Calculated values of substitution energy and maximum gap near the Fermi level for indium-doped crystals

We report the substitution energy and maximum gap near the Fermi level of 8 indium-doped crystals. Each value was calculated with r2SCAN, as implemented in VASP 6.6.1.

<table>
<tr><th>crystal</th><th>crystal structure</th><th>defect</th><th>substitution energy (eV)</th><th>max. gap near the Fermi level (eV)</th></tr>
<tr><td>Mg2SiO4</td><td>P-3m1</td><td>In-doped, cell of 42 atoms</td><td>7.7</td><td>4.831</td></tr>
<tr><td>SiGeO4</td><td>Cmmm</td><td>In-doped, cell of 24 atoms</td><td>3.4</td><td>3.687</td></tr>
<tr><td>CaSc2O4</td><td>Cmcm</td><td>In-doped, cell of 42 atoms</td><td>5.4</td><td>3.291</td></tr>
<tr><td>ZnAlGaSe4</td><td>I-4</td><td>In-doped, cell of 35 atoms</td><td>0.1</td><td>2.443</td></tr>
<tr><td>GeO2</td><td>Pbcn</td><td>In-doped, cell of 24 atoms</td><td>2.7</td><td>2.429</td></tr>
<tr><td>GeSn3O8</td><td>C2/m</td><td>In-doped, cell of 48 atoms</td><td>2.3</td><td>1.844</td></tr>
<tr><td>Mg2ZnCdO4</td><td>Cm</td><td>In-doped, cell of 32 atoms</td><td>0.4</td><td>1.655</td></tr>
<tr><td>MgGeAs2</td><td>I-42d</td><td>In-doped, cell of 32 atoms</td><td>0.4</td><td>1.145</td></tr>
</table>

- Values of the maximum gap near the Fermi level lie between 1.145 eV, for In-doped MgGeAs2, and 4.831 eV, for In-doped Mg2SiO4.
- The maximum gap near the Fermi level mostly increases together with the substitution energy.
- In-doped GeSn3O8 departs from this trend. Its substitution energy is higher than that of In-doped ZnAlGaSe4 (2.3 eV against 0.1 eV), yet its maximum gap near the Fermi level is smaller (1.844 eV against 2.443 eV).